Computed lattice parameter a, elastic constant C44 and bulk modulus of selected crystals with the zinc-blende structure

For 7 crystals with the zinc-blende structure, the lattice parameter a, elastic constant C44 and bulk modulus were computed with SevenNet-0+D3(BJ), using SevenNet 0.13.0. The results are given in the table.

| crystal | a (Å) | C44 (GPa) | bulk modulus (GPa) |
|---|---|---|---|
| HgTe | 6.5586 | 10.0 | 39.4 |
| HgSe | 6.1860 | 11.7 | 48.1 |
| HgS | 5.9268 | 12.7 | 53.0 |
| CdO | 5.1072 | 26.7 | 95.8 |
| MgO | 4.5786 | 76.9 | 124.0 |
| ZnO | 4.5974 | 59.1 | 135.5 |
| BeO | 3.7952 | 196.8 | 232.1 |

The bulk modulus is highest for BeO (232.1 GPa) and lowest for HgTe (39.4 GPa). The lattice parameter a and the bulk modulus tend to move in opposite directions here: a larger lattice parameter a usually comes with a lower bulk modulus. The trend does not hold for ZnO and MgO. The lattice parameter a is 4.5974 Å for ZnO and 4.5786 Å for MgO, while the bulk modulus is 135.5 GPa and 124.0 GPa respectively, so the bulk modulus of ZnO is higher.